The table below lists volume per atom, maximum zone-centre phonon frequency without LO shift and minimum optical phonon frequency for 9 crystals of space group P-6m2, all calculated with SevenNet-l3i5 in SevenNet.

| crystal | volume per atom (Å³) | max. phonon at Γ, no LO shift (cm⁻¹) | min. optical phonon at Γ (cm⁻¹) |
|---|---|---|---|
| Na4CaCS | 21.6 | 310 | 70.04 |
| TaMnFe4 | 12.4 | 386 | 54.99 |
| Sr2Cd5Ni5 | 20.0 | 300 | 32.18 |
| BaSrHf2S6 | 25.2 | 370 | −95.47 |
| BaSrV2S6 | 21.8 | 345 | −177.09 |
| NaYMn2O6 | 11.5 | 686 | −249.28 |
| KYMn2O6 | 12.3 | 665 | −268.22 |
| RbYMn2O6 | 13.0 | 664 | −279.92 |
| CsYMn2O6 | 13.7 | 656 | −289.48 |

Sorting by volume per atom mostly sorts by maximum zone-centre phonon frequency without LO shift in reverse: crystals with a larger volume per atom generally show a lower maximum zone-centre phonon frequency without LO shift. BaSrHf2S6 goes against this: its volume per atom is larger than that of Sr2Cd5Ni5 (25.2 Å³ against 20.0 Å³), yet its maximum zone-centre phonon frequency without LO shift is higher (370 cm⁻¹ against 300 cm⁻¹). Crystals that contain oxygen (4 of them) average 668 cm⁻¹ in maximum zone-centre phonon frequency without LO shift, compared with 342 cm⁻¹ for the remainder. In NaYMn2O6 686 cm⁻¹, KYMn2O6 665 cm⁻¹, RbYMn2O6 664 cm⁻¹, CsYMn2O6 656 cm⁻¹, where only one element changes down a group, the maximum zone-centre phonon frequency without LO shift decreases step by step. The maximum zone-centre phonon frequency without LO shift is highest for NaYMn2O6, at 686 cm⁻¹, and lowest for Sr2Cd5Ni5, at 300 cm⁻¹. If a frequency in the table is negative, it is really an imaginary frequency, and the structure it belongs to is not stable in this form.